The change in volume per atom and substitution energy of point defects in crystals that contain tin

Here are the change in volume per atom and substitution energy I calculated for 15 point defects in crystals that contain tin, using SevenNet-l3i5+D3(BJ) as implemented in SevenNet.

\begin{tabular}{lrrrr}
\hline
crystal & crystal structure & defect & change in volume (\%) & substitution energy (eV) \\
\hline
HfSnSe4 & P-3m1 & V-doped, cell of 24 atoms & -3.45 & -0.6 \\
PtSnSeS3 & Pm & Ga-doped, cell of 24 atoms & -2.93 & -0.1 \\
Sn4Se5S3 & Pm & As-doped, cell of 24 atoms & -2.11 & 1.2 \\
GeSnSe3S & P3m1 & Ta-doped, −1.6\% biaxial strain in the (0001) plane, cell of 24 atoms & -1.14 & -1.8 \\
MgCdSn2O6 & R3 & Ga-doped, cell of 40 atoms & -0.98 & 0.8 \\
Si2SnC3 & Imm2 & N-doped, cell of 30 atoms & -0.80 & -1.9 \\
TiSnSe4 & P3m1 & As-doped, cell of 24 atoms & -0.46 & 1.3 \\
Sn2Se3S & P3m1 & Sb-doped, cell of 24 atoms & -0.42 & 0.6 \\
NbCoSn & I-4m2 & Ni-doped, −1.5\% biaxial strain in the (001) plane, cell of 24 atoms & -0.09 & -0.2 \\
MoSnS4 & P-6m2 & Ta-doped, cell of 24 atoms & 0.07 & -2.8 \\
Sn4Se3S5 & Pm & Cl-doped, cell of 24 atoms & 0.22 & -1.1 \\
Ge5SnN8 & R-3m & C-doped, cell of 28 atoms & 0.39 & 2.1 \\
PtSn2S6 & P-3m1 & As-doped, cell of 36 atoms & 0.90 & 0.3 \\
ZrSnO4 & P-3m1 & P-doped, cell of 24 atoms & 1.94 & 3.8 \\
MgScGaSnN4 & Pm & S-doped, cell of 32 atoms & 3.37 & -1.0 \\
\hline
\end{tabular}

The highest substitution energy belongs to P-doped ZrSnO4 and the lowest substitution energy belongs to Ta-doped MoSnS4, with values of 3.8 eV and -2.8 eV. In this set of crystals, knowing the change in volume per atom tells you little about the substitution energy.

The defect energies are for neutral defects, with atoms exchanged with the pure elements.